**The surface energy and mean nearest-neighbour distance of films that contain phosphorus**

Here we turn to 12 films that contain phosphorus, whose surface energy and mean nearest-neighbour distance were calculated with PET-OMat-S. All calculations were made in UPET, and the table below sets out the results.

<table>
<tr><th>crystal</th><th>crystal structure</th><th>film</th><th>surface energy (J/m²)</th><th>mean nearest-neighbour distance (Å)</th></tr>
<tr><td>In2SbP(11-20)</td><td>P3m1</td><td>13.3 Å</td><td>0.286</td><td>2.6417</td></tr>
<tr><td>In3As2P(11-20)</td><td>P3m1</td><td>6.4 Å</td><td>0.510</td><td>2.6181</td></tr>
<tr><td>NaSnP(11-20)</td><td>P6_3mc</td><td>3.9 Å</td><td>0.434</td><td>2.5861</td></tr>
<tr><td>GaIn2P3(010)</td><td>Imm2</td><td>6.1 Å</td><td>0.668</td><td>2.4715</td></tr>
<tr><td>ScAlP2(11-20)</td><td>P3m1</td><td>6.0 Å</td><td>0.746</td><td>2.3890</td></tr>
<tr><td>Al2AsP(11-20)</td><td>R3m</td><td>9.9 Å</td><td>0.777</td><td>2.3815</td></tr>
<tr><td>GaAlP2(100)</td><td>P-4m2</td><td>5.8 Å</td><td>0.859</td><td>2.3549</td></tr>
<tr><td>Al2GaP3(11-20)</td><td>P3m1</td><td>5.8 Å</td><td>0.887</td><td>2.3511</td></tr>
<tr><td>ZnP2(001)</td><td>P4_12_12</td><td>4.6 Å</td><td>0.463</td><td>2.2423</td></tr>
<tr><td>FeP2(010)</td><td>Pnnm</td><td>14.0 Å</td><td>1.679</td><td>2.2246</td></tr>
<tr><td>NiP(010)</td><td>Pbca</td><td>3.4 Å</td><td>0.611</td><td>2.1934</td></tr>
<tr><td>B2PN(11-20)</td><td>P3m1</td><td>5.8 Å</td><td>-0.501</td><td>1.5683</td></tr>
</table>

If one sorts the table by mean nearest-neighbour distance, the surface energy shows no clear pattern along the list. The surface energy spans a range from -0.501 J/m² for B2PN(11-20) up to 1.679 J/m² for FeP2(010).